### Computed density, maximum atomic spin moment, formation energy and mean nearest-neighbour distance of crystals of space group R-3m

Listed below are 11 crystals of space group R-3m. For each, the density, maximum atomic spin moment, formation energy and mean nearest-neighbour distance were calculated with PBEsol, using VASP 6.6.1.

```
crystal      density (g/cm³)  max. spin moment of an atom (μB)  formation energy (eV/atom)  mean nearest-neighbour distance (Å)
Co4SiGe                 7.58                             0.458                       −0.08                                2.256
Li4Fe3CoSe8             5.60                             0.990                       −0.57                                2.470
CaCr4O8                 3.95                             2.552                       −2.17                                1.966
Fe7O8                   5.90                             3.604                       −1.03                                2.059
FeCoNi6                 9.14                             2.789                        0.08                                2.391
Na2VMn3O8               4.33                             2.697                       −1.89                                1.970
KGdTe2                  5.36                             6.770                       −1.39                                3.190
Y2Fe17C3                7.60                             2.416                       −0.10                                2.029
MnAl2FePt4             13.83                             3.711                       −0.58                                2.621
ScMnC2                  5.22                             1.966                       −0.16                                2.097
CoCu4Ru                 8.20                             1.416                        0.86                                2.356
```

The formation energy and the density tend to rise together. Where the formation energy is higher, the density is mostly higher too. Co4SiGe and MnAl2FePt4 go against this tendency. Co4SiGe has the higher formation energy of the two (−0.08 eV/atom against −0.58 eV/atom). Yet its density is lower (7.58 g/cm³ against 13.83 g/cm³).